### Films that contain silicon: density of states near the Fermi level and work function

The table below lists density of states near the Fermi level and work function for 11 films that contain silicon. All values were calculated with PBEsol in GPAW 26.7.0.

```
crystal         crystal structure                     film  DOS within 0.2 eV of the Fermi level (states/eV per atom)  work function (eV)
PdPtSi2(010)               Pmn2_1                    5.6 Å                                                      0.571               5.046
Pt2Si(101)                 I4/mmm                   13.1 Å                                                      0.269               4.980
Ti2Si3Ge(110)              C222_1                    6.0 Å                                                      0.784               4.716
NiPdSi2(010)               P2_1/m                    5.1 Å                                                      0.371               4.621
HfNiSi4(11-20)               R-3m                    5.5 Å                                                      0.508               4.574
Si2GeC(11-20)                 R3m                   10.1 Å                                                      0.304               4.477
TiTaSi4(100)                 C2/m                   20.4 Å                                                      0.532               4.413
ZrTiSiGe(010)              P2_1/m                    3.7 Å                                                      1.132               3.985
Ti2TaSi3(010)                   –  12 Å, Ta at the surface                                                      0.661               3.968
NbSi2B(11-20)                 R3m                    6.2 Å                                                      0.283               3.953
Ba2SrSi6(010)                C2/m                    6.0 Å                                                      0.553               3.443
```

The work function ranges from 3.443 eV for Ba2SrSi6(010) to 5.046 eV for PdPtSi2(010). There is no clear trend between the work function and the density of states near the Fermi level here. ZrTiSiGe(010) (3.985 eV) and NbSi2B(11-20) (3.953 eV) are close in work function. Their density of states near the Fermi level values, 1.132 states/eV per atom and 0.283 states/eV per atom, are well apart.